Below are the mean nearest-neighbour distance, maximum zone-centre phonon frequency without LO shift and minimum optical phonon frequency of 6 crystals of the ReO3 type. All values come from calculations with MACE-MPA-0 in MACE.

| crystal | mean nearest-neighbour distance (Å) | max. phonon at Γ, no LO shift (cm⁻¹) | min. optical phonon at Γ (cm⁻¹) |
|---|---|---|---|
| WO3 | 1.9306 | 575.7 | -100.2 |
| Ag3P | 2.4059 | 334.5 | -67.8 |
| Cu3N | 1.9079 | 588.0 | 88.8 |
| Na3N | 2.3781 | 372.9 | 100.7 |
| Li3N | 1.9392 | 662.7 | 224.1 |
| ReO3 | 1.8953 | 696.8 | 229.7 |

On the whole, the mean nearest-neighbour distance and the maximum zone-centre phonon frequency without LO shift move in opposite directions: where the mean nearest-neighbour distance is larger, the maximum zone-centre phonon frequency without LO shift is mostly lower. Compare Li3N with WO3: the mean nearest-neighbour distance is larger for Li3N (1.9392 Å) than for WO3 (1.9306 Å), while the maximum zone-centre phonon frequency without LO shift of Li3N (662.7 cm⁻¹) is higher than that of WO3 (575.7 cm⁻¹). This is an exception to the tendency. The largest mean nearest-neighbour distance belongs to Ag3P, at 2.4059 Å. The smallest mean nearest-neighbour distance belongs to ReO3, at 1.8953 Å. Negative entries in the phonon table are the way imaginary frequencies are written. Where one appears, the structure is not stable as given.